The following table summarises the distance to the site's neighbours, change in volume per atom and maximum gap near the Fermi level of 10 point defects in crystals that contain oxygen, each calculated with r2SCAN as implemented in VASP.

```
crystal  crystal structure                      defect  mean distance to neighbours (Å)  change in volume (%)  max. gap near the Fermi level (eV)
CaBi2O4               Imma  Si-doped, cell of 28 atoms                           1.6771                  −5.0                                2.06
Ag2O                 Pn-3m   P-doped, cell of 24 atoms                           2.2881                   4.3                                0.34
MgZnO2                R-3m  Al-doped, cell of 32 atoms                           1.9671                   0.8                                2.81
In2O3                 R-3c                     16.7% N                           2.2496                   2.0                                0.97
LaAlO3                Imma                    12.5% Ca                           2.6888                  −0.6                                4.39
BaCu2O2           I4_1/amd                     12.5% H                           1.6651                   0.3                                1.80
MgZn2O3             P2_1/m  Al-doped, cell of 24 atoms                           1.9651                   1.3                                2.16
SiO2              P4_2/mnm  Ag-doped, cell of 24 atoms                           1.9862                   6.0                                4.29
Al4CdO7               C2/c                    12.5% Hg                           2.2031                   4.1                                2.51
RbIO3                  R3m                      25% Ba                           3.1085                  −3.9                                2.63
```

The maximum gap near the Fermi level ranges from 0.34 eV for P-doped Ag2O to 4.39 eV for LaAlO3 with 12.5% Ca. Knowing the maximum gap near the Fermi level of a crystal in this set tells one little about its distance to the site's neighbours.